The following table collects calculated values of the maximum atomic spin moment and maximum gap near the Fermi level for 10 point defects in crystals that contain silicon. Each value was obtained with HSE03, as implemented in VASP. The structures were not relaxed at the level used here. They were relaxed beforehand with PBE.

```
crystal	crystal structure	defect	max. spin moment of an atom (μB)	max. gap near the Fermi level (eV)
SiO2	C2	N-doped, cell of 24 atoms	0.582	3.4
HfSiGe2O8	P2	Ge vacancy (site 1 of 2), cell of 23 atoms	0.687	3.2
Si3N4	I-43d	Si vacancy, cell of 27 atoms	0.522	3.1
Si2GeN4	P2_1/m	Si vacancy (site 1 of 2), cell of 27 atoms	0.796	2.5
TiSiO4	Cmmm	Ti vacancy, cell of 23 atoms	0.646	1.9
Si3Ge3N8	R3	Si vacancy, cell of 27 atoms	0.566	1.8
ZnSiN2	R3m	C-doped, cell of 28 atoms	0.250	0.8
BaSi2	Pnma	Ga-doped, cell of 24 atoms	0.087	0.4
Si5GeN8	R-3m	Si vacancy (6-fold site), cell of 27 atoms	0.486	0.3
Si5Ge7	P3m1	Bi-doped, cell of 36 atoms	0.054	0.3
```

The 3 crystals that contain oxygen have a mean maximum gap near the Fermi level of 2.8 eV. For the others, the mean is 1.3 eV. The maximum atomic spin moment and the maximum gap near the Fermi level tend to increase together. The Si vacancy in Si2GeN4 and N-doped SiO2 run against this tendency. The Si vacancy in Si2GeN4 has the larger maximum atomic spin moment (0.796 μB against 0.582 μB), yet its maximum gap near the Fermi level is smaller (2.5 eV against 3.4 eV).